The electron affinity, ionisation energy and band gap of films that contain arsenic from calculation

Below are the electron affinity, ionisation energy and band gap of 10 films that contain arsenic, all calculated with PBE+D3(BJ) using VASP. The geometries come from a prior relaxation carried out with PBE.

| crystal | crystal structure | film | electron affinity (eV) | ionisation energy (eV) | band gap (eV) |
|---|---|---|---|---|---|
| Al4InAs2P3(010) | Cm | 4.0 Å | 3.682 | 5.717 | 2.0 |
| Al3Ga2As3P2(100) | Imm2 | 8.0 Å | 4.120 | 5.351 | 1.2 |
| Al2AsP(11-20) | P3m1 | 5.9 Å | 4.457 | 5.554 | 1.1 |
| Al2InAsP2(010) | – | 12 Å, As at the surface | 4.271 | 5.298 | 1.0 |
| Al2GaAs3(100) | Imm2 | 10.2 Å | 4.354 | 5.190 | 0.8 |
| AlGa2Sb2As(010) | Imm2 | 8.6 Å | 3.914 | 4.664 | 0.7 |
| AlGa2SbAs2(010) | Imm2 | 18.8 Å | 4.138 | 4.702 | 0.6 |
| Al4AsP3(11-20) | R3m | 5.9 Å | 5.106 | 5.493 | 0.4 |
| GaAs(110) | zinc blende | 6.1 Å | 4.654 | 5.005 | 0.4 |
| Ga3Sb2As(010) | Imm2 | 12.9 Å | 4.234 | 4.551 | 0.3 |

The ionisation energy and the band gap tend to move together in this set: crystals with a higher ionisation energy usually have a larger band gap. The tendency does not hold for Al4AsP3(11-20) and Al2GaAs3(100). With 5.493 eV against 5.190 eV, Al4AsP3(11-20) has the higher ionisation energy, but its band gap, 0.4 eV, is smaller than that of Al2GaAs3(100), 0.8 eV.